For 15 crystals that contain antimony, the effective electron mass and band gap were calculated with r2SCAN+rVV10 in VASP and are given in the table. The geometries come from a prior relaxation with PBE. Unlike the other columns, the mean atomic mass needs no calculation beyond the formula. Caution: not every crystal here is known to be makeable, and some exist only on paper.

| crystal | electron mass (mₑ) | band gap (eV) | mean atomic mass (u) |
|---|---|---|---|
| LaScSb2O6 (R3m) | 0.726 | 3.67 | 52 |
| ScPb2SbO6 (Fm-3m) | 0.311 | 3.17 | 68 |
| KNa2SbCl6 (P4/m) | 0.249 | 1.33 | 42 |
| K4Ag2BiSb (Amm2) | 0.254 | 1.29 | 88 |
| Cs2K2Ag2BiSb (Pm) | 0.221 | 1.21 | 111 |
| Cs4Ag2BiSb (Amm2) | 0.234 | 1.20 | 135 |
| Cs3KAg2BiSb (Pm) | 0.240 | 1.18 | 123 |
| Zr2Rh2BiSb (R3m) | 1.580 | 1.17 | 120 |
| Al12SbAsP10 (Amm2) | 0.300 | 1.16 | 35 |
| CsK3Ag2BiSb (Pm) | 0.240 | 1.13 | 100 |
| KNa2SbBr6 (P4/m) | 0.192 | 0.91 | 69 |
| Al6Sb3As2P (Cm) | 0.135 | 0.77 | 59 |
| Al6Sb3AsP2 (Cm) | 0.156 | 0.76 | 55 |
| Mg6BiSbAs2 (Fmm2) | 0.124 | 0.47 | 63 |
| KNa2SbI6 (P4/m) | 0.126 | 0.42 | 97 |

On the whole, sorting by effective electron mass also sorts by band gap, with some departures. Zr2Rh2BiSb goes against this: its effective electron mass is larger than that of KNa2SbCl6 (1.580 mₑ against 0.249 mₑ), yet its band gap is smaller (1.17 eV against 1.33 eV). Effective electron mass drops steadily down the group: KNa2SbCl6 0.249 mₑ, KNa2SbBr6 0.192 mₑ, KNa2SbI6 0.126 mₑ. The largest effective electron mass in the table belongs to Zr2Rh2BiSb (1.580 mₑ), the smallest to Mg6BiSbAs2 (0.124 mₑ).